Here we compare 10 crystals that contain nickel in terms of their densities of states near the Fermi level. The values were computed with HSE12s, using the unnamed code. The geometries used here come from an earlier relaxation with r2SCAN. Unlike the other columns, the mean atomic mass is not calculated but read off from the formula.

```
crystal	structure	DOS within 0.2 eV of the Fermi level (states/eV per atom)	mean atomic mass (u)
NiRh2	Immm	0.93	88
NiPtMo2	Pmm2	0.52	111
Al3NiCuRu	P3m1	0.40	51
TaNiSi4	R-3m	0.40	59
Al3CoNiRu	P3m1	0.34	50
Al3NiIrRu	P3m1	0.33	72
InNi3	P6_3/mmc	0.29	73
TiNiSi4	R-3m	0.27	36
NiSnSb	Pmn2_1	0.27	100
InNi2Cu	P4/mmm	0.23	74
```

No clear connection between the mean atomic mass and the density of states near the Fermi level emerges from these data. The density of states near the Fermi level is highest for NiRh2 (0.93 states/eV per atom) and lowest for InNi2Cu (0.23 states/eV per atom).